## Density, formation energy and volume per atom for a set of crystals of space group P4/mmm

The table below lists density, formation energy and volume per atom for 8 crystals of space group P4/mmm, all calculated at the MS-B86bl level with VASP.

\begin{tabular}{lrrr}
\hline
crystal & density (g/cm³) & formation energy (eV/atom) & volume per atom (Å³) \\
\hline
AlInSe2 & 5.40 & -0.29 & 23.0 \\
BaSrO2 & 5.36 & -2.51 & 19.9 \\
TaNb2Mo3 & 10.95 & -0.15 & 16.5 \\
SrCaO2 & 4.09 & -2.69 & 16.2 \\
Ti2TaMo3 & 9.76 & -0.06 & 16.0 \\
TaW2Mo3 & 14.52 & -0.10 & 15.9 \\
SrCdO2 & 6.15 & -1.72 & 15.7 \\
SrMgO2 & 4.14 & -2.26 & 14.4 \\
\hline
\end{tabular}

No clear connection between formation energy and volume per atom appears in these results.